**Calculated band gap and electron affinity for films with (010) faces that contain tellurium**

The table lists the band gap and electron affinity of 9 films with (010) faces that contain tellurium, calculated with HSE06 in VASP. Before these calculations, the structures had been relaxed with a different method, r2SCAN.

| crystal | crystal structure | film | band gap (eV) | electron affinity (eV) |
|---|---|---|---|---|
| GaInTeS2(010) | Imm2 | 15.0 Å | 2.704 | 3.0 |
| Sc2Ge2Te4Se(010) | Cm | 5.8 Å | 2.110 | 3.4 |
| Pb4Te2SeS(010) | C2/m | 8.8 Å | 1.649 | 3.4 |
| Ge2TeSe(010) | Cm | 10.1 Å | 1.165 | 4.0 |
| GeSnSb2Te5(010) | Cm | 6.2 Å | 1.145 | 3.7 |
| ZnHg2Te3(010) | Imm2 | 20.6 Å | 1.024 | 4.3 |
| Sn3Te2Se(010) | C2/m | 13.1 Å | 0.902 | 3.8 |
| Pb3TeSe2(010) | C2/c | 19.8 Å | 0.826 | 4.1 |
| Ge2Sb2Te5(010) | Cm | 9.0 Å | 0.174 | 4.7 |

As a rule, a larger electron affinity goes with a smaller band gap, though not in every case. Ge2TeSe(010) and GeSnSb2Te5(010) run against this tendency. Although the electron affinity of Ge2TeSe(010) is larger, 4.0 eV as against 3.7 eV, its band gap (1.165 eV) is larger than that of GeSnSb2Te5(010) (1.145 eV).